We calculated the effective hole mass and minimum direct gap of 7 crystals of space group R3m. The method was mBJ, and the program was VASP. The results are in the table. We did not relax the structures here. That had been done earlier with PBE.

\begin{tabular}{lrr}
\hline
crystal & hole mass (mₑ) & minimum direct gap (eV) \\
\hline
GeTe & 0.18 & 0.80 \\
HgPbTeSe & 0.93 & 0.93 \\
Mg2Zn3Te4Se & 0.45 & 1.77 \\
Be2Cd3S5 & 0.69 & 2.83 \\
Mg2Zn5O7 & 1.40 & 2.88 \\
ZrSnPb2O6 & 1.10 & 3.89 \\
RbLiTa2O6 & 1.89 & 3.93 \\
\hline
\end{tabular}

- Effective hole mass and minimum direct gap tended to rise together. A larger effective hole mass usually came with a larger minimum direct gap.
- HgPbTeSe went against this. Its effective hole mass was larger than that of Mg2Zn3Te4Se (0.93 mₑ against 0.45 mₑ). Yet its minimum direct gap was smaller: 0.93 eV against 1.77 eV.
- The mean effective hole mass was 1.46 mₑ for the 3 crystals that contain oxygen. It was 0.56 mₑ for all other crystals.
- The effective hole mass was largest for RbLiTa2O6 (1.89 mₑ) and smallest for GeTe (0.18 mₑ).